Crystals of space group P2_13 compared by formation energy and lattice parameter a

For 11 crystals of space group P2_13, we calculated the formation energy and lattice parameter a with PET-MAD-S 1.6, using UPET 0.3.1, and collect the results here.

```
crystal  formation energy (eV/atom)   a (Å)
OsGe                           0.11  4.9131
GaPt                          −0.67  4.9248
HfSn                          −0.30  5.6293
GaMo                           0.02  4.9579
PdSbSe                        −0.44  6.4000
PtGe                          −0.26  5.0907
OsSi                          −0.36  4.7550
GaHg                           0.19  5.6187
AlPt                          −1.11  4.8822
PdSbTe                        −0.37  6.6112
MoSi                          −0.37  4.8396
```

The highest formation energy in the table belongs to GaHg (0.19 eV/atom), the lowest to AlPt (−1.11 eV/atom). Comparing formation energy with lattice parameter a across the table reveals no clear pattern.